The table below gives the formation energy, density and volume per atom of 14 crystals of space group R3m that contain oxygen, as calculated with PBEsol in Quantum ESPRESSO 7.5.

```json
[
  {"crystal": "Ca3AsPO8", "formation energy (eV/atom)": -2.6120, "density (g/cm³)": 3.774, "volume per atom (Å³)": 11.99},
  {"crystal": "BaMgTi2O6", "formation energy (eV/atom)": -2.9651, "density (g/cm³)": 4.778, "volume per atom (Å³)": 12.28},
  {"crystal": "CaTi2PbO6", "formation energy (eV/atom)": -2.8015, "density (g/cm³)": 6.119, "volume per atom (Å³)": 11.91},
  {"crystal": "HfTiPb2O6", "formation energy (eV/atom)": -2.5115, "density (g/cm³)": 9.298, "volume per atom (Å³)": 13.16},
  {"crystal": "MgScGaO4", "formation energy (eV/atom)": -2.7606, "density (g/cm³)": 4.303, "volume per atom (Å³)": 11.19},
  {"crystal": "InAgPt3O8", "formation energy (eV/atom)": -0.6992, "density (g/cm³)": 9.435, "volume per atom (Å³)": 12.67},
  {"crystal": "Zn6CdO7", "formation energy (eV/atom)": -1.3774, "density (g/cm³)": 5.935, "volume per atom (Å³)": 12.33},
  {"crystal": "AlCuO2", "formation energy (eV/atom)": -1.6654, "density (g/cm³)": 4.632, "volume per atom (Å³)": 10.98},
  {"crystal": "Ba3Mn2IrO9", "formation energy (eV/atom)": -2.1428, "density (g/cm³)": 7.302, "volume per atom (Å³)": 13.01},
  {"crystal": "TiZn3NiSiO8", "formation energy (eV/atom)": -1.9465, "density (g/cm³)": 5.411, "volume per atom (Å³)": 10.06},
  {"crystal": "Mg2Zn5O7", "formation energy (eV/atom)": -1.8022, "density (g/cm³)": 4.895, "volume per atom (Å³)": 11.81},
  {"crystal": "LiMg2Mn3O8", "formation energy (eV/atom)": -2.1470, "density (g/cm³)": 4.212, "volume per atom (Å³)": 9.81},
  {"crystal": "K2TaNbO6", "formation energy (eV/atom)": -2.6830, "density (g/cm³)": 5.872, "volume per atom (Å³)": 12.67},
  {"crystal": "NaHO", "formation energy (eV/atom)": -1.3133, "density (g/cm³)": 2.197, "volume per atom (Å³)": 10.07}
]
```

The volume per atom is largest for HfTiPb2O6 (13.16 Å³) and smallest for LiMg2Mn3O8 (9.81 Å³). Where the volume per atom is larger, the density is mostly higher too. Against this tendency, Ca3AsPO8 has a larger volume per atom than TiZn3NiSiO8 (11.99 Å³ against 10.06 Å³) and still a lower density (3.774 g/cm³ against 5.411 g/cm³). The density follows from the mean atomic mass in u divided by the volume per atom in Å³, times 1.6605 to convert to g/cm³.